### Formation energy, band gap and volume per atom of crystals of space group I-42m

Here we give the formation energy, band gap and volume per atom of 13 crystals of space group I-42m. The values come from r2SCAN calculations in VASP.

| crystal | formation energy (eV/atom) | band gap (eV) | volume per atom (Å³) |
|---|---|---|---|
| Rb3VO8 | -1.4475 | 1.47 | 15.9 |
| In2CdGeSb4 | -0.1252 | 0.00 | 33.4 |
| BaHfAl2O6 | -3.2334 | 3.89 | 10.7 |
| KLaSn2O6 | -2.3799 | 2.42 | 13.3 |
| W3P | -0.0977 | 0.00 | 14.6 |
| BaZrAl2O6 | -3.2340 | 3.40 | 10.7 |
| Na2BeSnSe4 | -0.8563 | 0.82 | 26.4 |
| Zr4H3F | -0.9084 | 0.00 | 13.9 |
| BeCdSn2As4 | -0.2183 | 0.29 | 25.1 |
| Al3Co4SiGe4 | -0.1847 | 0.00 | 14.3 |
| AlGaIn2Sb4 | -0.2313 | 0.48 | 32.1 |
| LaTi2O6 | -3.1915 | 0.00 | 12.8 |
| BaTiAl2O6 | -3.0080 | 1.78 | 10.5 |

In2CdGeSb4 has the largest volume per atom in the table, 33.4 Å³. BaTiAl2O6 has the smallest, 10.5 Å³. As a rule, the formation energy is higher where the volume per atom is larger. The rule does not always hold. Among the departures from this tendency is AlGaIn2Sb4. Its volume per atom of 32.1 Å³ exceeds the 14.6 Å³ of W3P, whereas its formation energy (-0.2313 eV/atom) is lower than the -0.0977 eV/atom found for W3P. The volume per atom averages 12.3 Å³ over the 6 crystals that contain oxygen. Over the other crystals it averages 22.8 Å³.